## Crystals of space group P-43m: Debye temperature, density and volume per atom

Calculations with PBEsol, carried out in GPAW, yielded the Debye temperature, density and volume per atom of the 10 crystals of space group P-43m shown in the table.

```
crystal,elastic Debye temperature (K),density (g/cm³),volume per atom (Å³)
CdHg3Te4,141.62,7.4,34.370
K4SnS4,206.84,2.5,29.651
ZnCd3S4,246.52,4.8,23.142
AlIn3As4,264.52,5.2,26.632
Zn3CdO4,325.30,6.1,12.746
AlIn3P4,329.95,4.3,23.960
Si3Ge4Sn,378.93,4.4,23.024
AlIn3N4,441.94,6.3,14.036
Nb4Co4SiGe3,498.43,8.0,14.849
Ca4H3F5,530.27,2.7,13.171
```

The Debye temperature ranges from 141.62 K for CdHg3Te4 to 530.27 K for Ca4H3F5. A general tendency is observed for the Debye temperature to fall as the volume per atom rises. An exception is formed by Nb4Co4SiGe3 and Zn3CdO4: Nb4Co4SiGe3 has the larger volume per atom (14.849 Å³ against 12.746 Å³), yet its Debye temperature is higher (498.43 K against 325.30 K). The 3 crystals that contain cadmium have a mean Debye temperature of 237.81 K, against 378.70 K for the remaining ones. The Debye temperature decreases at every step of the series AlIn3N4 441.94 K, AlIn3P4 329.95 K, AlIn3As4 264.52 K, in which a single element moves down its group.